So what's in the table: 13 point defects in crystals that contain tungsten, with change in volume per atom, distance to the site's neighbours and density of states near the Fermi level for each, worked out using PBE+D3(BJ) in VASP 6.6.1.

| crystal | crystal structure | defect | change in volume (%) | mean distance to neighbours (Å) | DOS within 0.4 eV of the Fermi level (states/eV per atom) |
|---|---|---|---|---|---|
| TaWMo2Se8 | P3m1 | Br-doped, cell of 36 atoms | 0.09 | 2.6377 | 0.16 |
| ReW3S8 | Pmm2 | 12.5% Cl | 2.38 | 2.6912 | 0.19 |
| ZrPdWS6 | Cm | Se-doped, cell of 27 atoms | 0.51 | 2.6245 | 0.20 |
| TaWS4 | P-6m2 | Br-doped, cell of 24 atoms | 1.42 | 2.6556 | 0.25 |
| NbW2MoSe8 | P3m1 | I-doped, cell of 36 atoms | 0.72 | 2.7812 | 0.28 |
| NbWSe2S2 | P3m1 | Cl-doped, cell of 24 atoms | 0.45 | 2.5465 | 0.29 |
| TaWSe2S2 | P3m1 | Nb-doped, cell of 24 atoms | -0.13 | 2.5181 | 0.36 |
| TaWSe4 | P-6m2 | S-doped, cell of 24 atoms | -0.71 | 2.4234 | 0.36 |
| TaNbW2S8 | Pmm2 | Sb-doped, cell of 24 atoms | 3.96 | 2.5918 | 0.36 |
| VW2MoS8 | Pmm2 | Fe-doped, cell of 24 atoms | -1.29 | 2.3231 | 0.38 |
| VWTe2S2 | P-6m2 | Se-doped, cell of 24 atoms | -0.97 | 2.4464 | 0.41 |
| NbWTeSe3 | Pm | 16.7% P | -1.32 | 2.4457 | 0.42 |
| Nb2W2Se7S | Pm | As-doped, cell of 24 atoms | -0.65 | 2.6081 | 0.43 |

The largest change in volume per atom in the table belongs to Sb-doped TaNbW2S8, at 3.96 %, and the smallest to NbWTeSe3 with 16.7% P, at -1.32 %. Roughly speaking, crystals with a larger change in volume per atom tend to have a larger distance to the site's neighbours too. One exception is Sb-doped TaNbW2S8 against Br-doped TaWMo2Se8: Sb-doped TaNbW2S8 has the larger change in volume per atom (3.96 % versus 0.09 %), but its distance to the site's neighbours is smaller, 2.5918 Å versus 2.6377 Å.